## Table of ionisation energy, band gap and electron affinity for sheets that contain tellurium

For 12 sheets that contain tellurium, the table gives the ionisation energy, band gap and electron affinity as calculated with PBE in Quantum ESPRESSO 7.5. A relaxation with PBEsol provides the crystal structures for these calculations.

```
crystal	ionisation energy (eV)	band gap (eV)	electron affinity (eV)
InTe	5.46	1.7	3.734
WMoTeSe3	4.98	1.4	3.556
WMoTe2Se2	4.84	1.3	3.528
SrBi2Te4	5.55	1.2	4.320
MoTeSe	4.96	1.2	3.749
PdPtTe2S2	4.93	1.1	3.808
PbBi2Te4	5.36	1.1	4.301
Bi2Te2Se	5.37	0.9	4.478
BiSbTe3	5.11	0.8	4.312
BiSb3Te6	5.02	0.8	4.238
SnBi2Te4	5.02	0.8	4.265
Bi4Te3S3	5.46	0.5	4.980
```

Crystals with a higher ionisation energy mostly have a larger electron affinity as well. The tendency does not hold for InTe and SnBi2Te4. With 5.46 eV against 5.02 eV, InTe has the higher ionisation energy, yet its electron affinity (3.734 eV) is smaller than that of SnBi2Te4 (4.265 eV). The table places SrBi2Te4 at one end of the ionisation energy range, with 5.55 eV, and WMoTe2Se2 at the other, with 4.84 eV. On average, the ionisation energy comes to 4.93 eV for the 3 crystals that contain molybdenum and to 5.25 eV for the rest.